Table of effective electron mass, effective hole mass and minimum direct gap, crystals of space group R3m

For 8 crystals of space group R3m, effective electron mass, effective hole mass and minimum direct gap were computed. The method was optB88-vdW, and the program was SIESTA. The table shows the results. The crystal structures were relaxed beforehand with PBEsol, a different method. The mean atomic mass comes from the formula, not from the calculations.

\begin{tabular}{lrrrr}
\hline
crystal & electron mass (mₑ) & hole mass (mₑ) & minimum direct gap (eV) & mean atomic mass (u) \\
\hline
Cd5Te4Se & 0.050 & 0.130 & 0.4 & 115.1 \\
Ga4As3P & 0.045 & 0.099 & 0.7 & 66.8 \\
AlGa4As4P & 0.060 & 0.129 & 0.9 & 63.7 \\
Al4As3P & 0.328 & 0.274 & 2.2 & 45.5 \\
ZrSiC2 & 0.477 & 0.751 & 1.0 & 35.8 \\
ZnSiN2 & 0.243 & 0.635 & 0.9 & 30.4 \\
LiInH2F2 & 0.532 & 0.861 & 2.8 & 27.0 \\
SiC & 0.471 & 0.641 & 3.0 & 20.0 \\
\hline
\end{tabular}

Where the effective electron mass is larger, the effective hole mass is mostly larger too. AlGa4As4P and Cd5Te4Se break the trend. The effective electron mass is larger for AlGa4As4P (0.060 mₑ) than for Cd5Te4Se (0.050 mₑ). The effective hole mass is smaller for AlGa4As4P (0.129 mₑ) than for Cd5Te4Se (0.130 mₑ). For the 3 crystals that contain phosphorus, the effective electron mass averages 0.144 mₑ. For the remaining crystals it averages 0.355 mₑ.